## The defect formation energy, outward shift of the neighbours and gap between filled and empty levels of point defects in crystals that contain oxygen

The table lists the defect formation energy, outward shift of the neighbours and gap between filled and empty levels of 8 point defects in crystals that contain oxygen. All values were calculated with PBEsol in the unnamed plane-wave code.

| crystal | crystal structure | defect | defect formation energy (eV) | mean outward shift of neighbours (Å) | gap between filled and empty levels (eV) |
|---|---|---|---|---|---|
| K2CO3 | C2/c | C vacancy, cell of 35 atoms | 6.71 | -0.333 | 2.5 |
| Al2O3 | R3m | O vacancy (site 1 of 3), cell of 34 atoms | 5.65 | -0.123 | 3.3 |
| ScAlO3 | R3c | O vacancy, cell of 69 atoms | 6.61 | -0.015 | 1.9 |
| GaInO3 | Cm | In vacancy (4-fold site), cell of 29 atoms | 7.92 | 0.050 | 0.1 |
| BeO | P4_2/mnm | Be vacancy, cell of 31 atoms | 8.95 | 0.142 | 0.0 |
| Mg5ZnO6 | Cm | Mg vacancy (site 4 of 5), cell of 35 atoms | 8.17 | 0.174 | 0.0 |
| Mg2SiO4 | spinel | Mg-on-Si antisite, cell of 56 atoms | 6.76 | 0.262 | 0.0 |
| NbVO5 | Cc | V vacancy, cell of 27 atoms | 15.40 | 0.328 | 0.0 |

A larger gap between filled and empty levels usually means a smaller outward shift of the neighbours in this table. The link is a tendency, not an exact one. Compare the O vacancy in Al2O3 with the C vacancy in K2CO3. The gap between filled and empty levels of the O vacancy in Al2O3 is larger, 3.3 eV against 2.5 eV. But the outward shift of the neighbours of the O vacancy in Al2O3 is larger, -0.123 Å against -0.333 Å. The defect energies use the pure elements as the source and sink of atoms. The defects themselves are neutral.